### Calculated longitudinal speed of sound, density and transverse speed of sound of crystals that contain nitrogen

The longitudinal speed of sound, density and transverse speed of sound of 11 crystals that contain nitrogen were calculated with MACE-MPA-0 in MACE and are listed below.

| crystal | longitudinal speed of sound (km/s) | density (g/cm³) | transverse speed of sound (km/s) |
|---|---|---|---|
| Mg3ZnSi4N8 (P1) | 9.415 | 3.5 | 5.47 |
| TiAlCN (R3m) | 9.223 | 4.4 | 5.07 |
| In4As3N (P-43m) | 3.844 | 5.7 | 1.78 |
| GaIn5As4N2 (P1) | 4.207 | 5.8 | 2.13 |
| Ti5NbN6 (C2/m) | 8.783 | 5.9 | 5.04 |
| AlMoN2 (Pmma) | 8.787 | 6.5 | 4.70 |
| Zr2VN3 (Immm) | 7.443 | 6.8 | 4.10 |
| LaGeNO2 (Pmma) | 6.541 | 7.1 | 3.85 |
| Nb4C3N (Fmm2) | 7.527 | 7.6 | 3.35 |
| HfTi2CN2 (P3m1) | 7.846 | 8.2 | 4.60 |
| VMo3N4 (P-3m1) | 8.832 | 8.4 | 4.73 |

There is no clear relation between the transverse speed of sound and the density of these crystals.